Silicon vacancies: outward shift of the neighbours, defect formation energy and maximum shift of a host atom

This entry covers 9 silicon vacancies. Their outward shift of the neighbours, defect formation energy and maximum shift of a host atom come from SevenNet-l3i5 calculations run in SevenNet 0.13.0.

```
crystal,crystal structure,defect,mean outward shift of neighbours (Å),defect formation energy (eV),max. shift of a host atom (Å)
Si3Ge,P3m1,"Si vacancy (site 4 of 9), cell of 47 atoms",-0.58,1.7,2.090
Si5Ge3,P3m1,"Si vacancy (site 5 of 5), cell of 31 atoms",-0.58,1.8,2.076
CaSi2,R-3m,"Si vacancy (site 1 of 2), cell of 23 atoms",-0.39,0.0,0.422
Li2Si,R-3m,"Si vacancy, cell of 23 atoms",-0.28,0.8,0.509
SiGe,Cm,"Si vacancy (next to 2 Ge and 2 Si), cell of 35 atoms",-0.27,2.2,0.430
TaSiAs,P4/nmm,"Si vacancy, cell of 23 atoms",-0.05,2.0,0.154
Co3NiSi8,R-3m,"Si vacancy (site 4 of 4), cell of 35 atoms",-0.01,1.8,0.082
LaSi,Pnma,"Si vacancy, cell of 31 atoms",0.06,1.9,0.108
SiC,I4/mmm,"Si vacancy, +2% biaxial strain in the (001) plane, cell of 31 atoms",0.15,1.2,0.164
```

The largest maximum shift of a host atom belongs to the Si vacancy in Si3Ge, and the smallest to the Si vacancy in Co3NiSi8. As a rule, the outward shift of the neighbours goes down as the maximum shift of a host atom goes up, though not in every case.

It does not hold for the Si vacancy in SiC and the Si vacancy in Co3NiSi8. Here the crystal with the larger maximum shift of a host atom, the Si vacancy in SiC (0.164 Å against 0.082 Å), is also the one whose outward shift of the neighbours is larger (0.15 Å against -0.01 Å). The 3 crystals that contain germanium have a mean maximum shift of a host atom of 1.532 Å, the others one of 0.240 Å. Defect energies are given for neutral defects, with atoms exchanged with the pure elements.